# Crystals of space group P2, with calculated mean nearest-neighbour distance, lattice parameter c and lattice parameter b

The mean nearest-neighbour distance, lattice parameter c and lattice parameter b listed here for 6 crystals of space group P2 are calculated values. We obtained them with PBEsol in ABINIT 10.8.3. The mean atomic mass in the table is not a result of the calculations. It follows directly from the formula.

| crystal | mean nearest-neighbour distance (Å) | c (Å) | b (Å) | mean atomic mass (u) |
|---|---|---|---|---|
| GeSn3O8 | 1.96 | 5.1431 | 5.6555 | 46 |
| SiSn3O8 | 1.90 | 5.0667 | 5.5945 | 43 |
| TaNbIn2O8 | 1.96 | 5.1515 | 5.7965 | 53 |
| HfSn3O8 | 2.04 | 5.2286 | 5.7294 | 55 |
| ZrHfGe2O8 | 1.91 | 5.6348 | 5.4432 | 45 |
| WMoSi4 | 2.56 | 7.9282 | 4.5784 | 65 |

Across the table, a larger lattice parameter c tends to go with a higher mean atomic mass. ZrHfGe2O8 and TaNbIn2O8 are an example where the tendency fails: the lattice parameter c of ZrHfGe2O8 is larger (5.6348 Å against 5.1515 Å), and still its mean atomic mass, 45 u, is lower than the 53 u found for TaNbIn2O8.